Listed in this table are 14 crystals that contain bismuth, together with their elastic constant C13 and density. All values were calculated with PET-OMat-S+D3(BJ) using UPET 0.3.1.

```
crystal             C13 (GPa)  density (g/cm³)
BiAsTe2Se (R3m)          27.9              7.2
Bi3TeSe2 (P-3m1)         32.2              8.2
BiSbS2 (P3m1)            27.2              6.3
BiSbSe2 (P3m1)           26.8              7.2
BiSbSe3 (R3m)            26.3              6.9
LaFe2BiO6 (R3)           71.5              7.4
Bi6TeSe5 (P3m1)          31.8              8.2
MnBiSbTe4 (R3m)          27.8              7.1
BiF5 (I4/m)               3.4              5.4
Bi2Se2O (P4/nmm)         38.8              8.3
BiSb3Se6 (R3m)           27.7              6.5
Bi5SbTe7Se2 (P3m1)       30.2              7.6
NaLi5Bi2 (P3m1)           5.1              4.7
Bi2Se3 (R-3m)            25.6              7.7
```

In general, a higher density is accompanied by a higher elastic constant C13, though the relation is not strict. The tendency does not hold for Bi2Se3 and MnBiSbTe4. With a density of 7.7 g/cm³, Bi2Se3 lies above MnBiSbTe4 at 7.1 g/cm³, yet the elastic constant C13 of Bi2Se3 is lower, with 25.6 GPa against 27.8 GPa. Averaged over the 9 crystals that contain selenium, the density amounts to 7.5 g/cm³. For the others, the average is 6.2 g/cm³. Of the crystals in the table, Bi2Se2O has the highest density, at 8.3 g/cm³, and NaLi5Bi2 the lowest, at 4.7 g/cm³.

Whether each of these crystals can actually be prepared is not established by such calculations. Some are known only as theoretical structures.